### Computed work function and density of states near the Fermi level of films that contain silicon

This table holds work function and density of states near the Fermi level of 10 films that contain silicon. None of it is measured. I calculated everything with r2SCAN in VASP. Structural relaxation was done separately, with PBEsol.

| crystal | crystal structure | film | work function (eV) | DOS within 0.2 eV of the Fermi level (states/eV per atom) |
|---|---|---|---|---|
| MoSi3C4(11-20) | P3m1 | 7.7 Å | 4.724 | 0.281 |
| NiSi2(111) | fluorite | 15.6 Å | 4.687 | 0.306 |
| CoPtSiGe(010) | Pmc2_1 | 12.1 Å | 4.648 | 0.321 |
| TiSi2(001) | – | 7 Å, Si at the surface | 4.500 | 0.419 |
| Ta3Si2Ge4(001) | C222 | 13.3 Å | 4.349 | 0.616 |
| NbSi2(0001) | P6_422 | 4.4 Å | 4.323 | 0.503 |
| NbWMoSi6(100) | Fmm2 | 6.8 Å | 4.080 | 0.724 |
| Ta2WSi6(001) | C222 | 19.6 Å | 4.002 | 0.459 |
| TaWSi(010) | – | 9 Å, Ta at the surface | 3.979 | 0.811 |
| HfTaSi(010) | Ima2 | 12.6 Å | 3.473 | 0.731 |

A higher density of states near the Fermi level tends to go with a smaller work function, though not in every case. Compare Ta3Si2Ge4(001) and Ta2WSi6(001). The density of states near the Fermi level of Ta3Si2Ge4(001) is higher (0.616 states/eV per atom against 0.459 states/eV per atom), but its work function, 4.349 eV, is larger than that of Ta2WSi6(001), 4.002 eV. The work function ranges from 3.473 eV for HfTaSi(010) to 4.724 eV for MoSi3C4(11-20). Crystals that contain tantalum (4 of them) show a mean work function of 3.951 eV. The others show 4.494 eV.